# Effective hole mass and effective electron mass for a set of sheets that contain indium

This table covers 6 sheets that contain indium. The effective hole mass and effective electron mass shown for each were calculated with GLLB-SC, with GPAW as the code. We took structures that had already been relaxed with PBEsol.

| crystal | hole mass (mₑ) | electron mass (mₑ) |
|---|---|---|
| GaIn2Se3 | 3.41 | 0.203 |
| InSbTeSe2 | 0.38 | 0.274 |
| GaIn2Sb3Te9 | 0.29 | 0.254 |
| In2Sb2Te2SeS3 | 0.57 | 0.559 |
| Al2GaIn3Te2Se4 | 0.29 | 0.255 |
| InBCO | 0.38 | 0.625 |

For this set of crystals, knowing the effective electron mass tells us little about the effective hole mass.